# Record of maximum shift of a host atom, maximum atomic spin moment and defect formation energy for lithium interstitials

Runs in VASP with PBEsol gave the maximum shift of a host atom, maximum atomic spin moment and defect formation energy of the 11 lithium interstitials listed in the table.

<table>
<tr><th>crystal</th><th>crystal structure</th><th>defect</th><th>max. shift of a host atom (Å)</th><th>max. spin moment of an atom (μB)</th><th>defect formation energy (eV)</th></tr>
<tr><td>YAlO3</td><td>Imma</td><td>Li interstitial, cell of 41 atoms</td><td>0.45</td><td>0.23</td><td>3.827</td></tr>
<tr><td>CrSb2</td><td>I4/mcm</td><td>Li interstitial, cell of 25 atoms</td><td>0.34</td><td>2.52</td><td>1.765</td></tr>
<tr><td>LaYO3</td><td>P3m1</td><td>Li interstitial, cell of 31 atoms</td><td>0.35</td><td>0.13</td><td>1.567</td></tr>
<tr><td>CO2</td><td>P4_12_12</td><td>Li interstitial, cell of 25 atoms</td><td>0.41</td><td>0.24</td><td>1.304</td></tr>
<tr><td>CrWO4</td><td>P-42_1m</td><td>Li interstitial, cell of 25 atoms</td><td>0.15</td><td>1.57</td><td>−0.948</td></tr>
<tr><td>LiO</td><td>P-62m</td><td>Li interstitial, cell of 37 atoms</td><td>0.27</td><td>0.17</td><td>0.307</td></tr>
<tr><td>HfTi2VO8</td><td>P2/m</td><td>Li interstitial, cell of 25 atoms</td><td>0.34</td><td>1.35</td><td>−2.063</td></tr>
<tr><td>NaMnO2</td><td>P-1</td><td>Li interstitial, cell of 25 atoms</td><td>0.36</td><td>3.96</td><td>1.250</td></tr>
<tr><td>TiO2</td><td>Pbcn</td><td>Li interstitial, cell of 25 atoms</td><td>0.18</td><td>0.13</td><td>−0.975</td></tr>
<tr><td>Y2HfTiO7</td><td>Cm</td><td>Li interstitial, cell of 34 atoms</td><td>0.23</td><td>0.58</td><td>0.234</td></tr>
<tr><td>Y2O3</td><td>Ia-3</td><td>Li interstitial, cell of 41 atoms</td><td>0.24</td><td>0.06</td><td>1.433</td></tr>
</table>

Of the crystals in the table, the Li interstitial in NaMnO2 had the largest maximum atomic spin moment (3.96 μB) and the Li interstitial in Y2O3 the smallest maximum atomic spin moment (0.06 μB). Across these crystals, the maximum atomic spin moment showed no clear dependence on the defect formation energy.

Energies of the neutral defects were referenced to the pure elements, with which atoms were exchanged.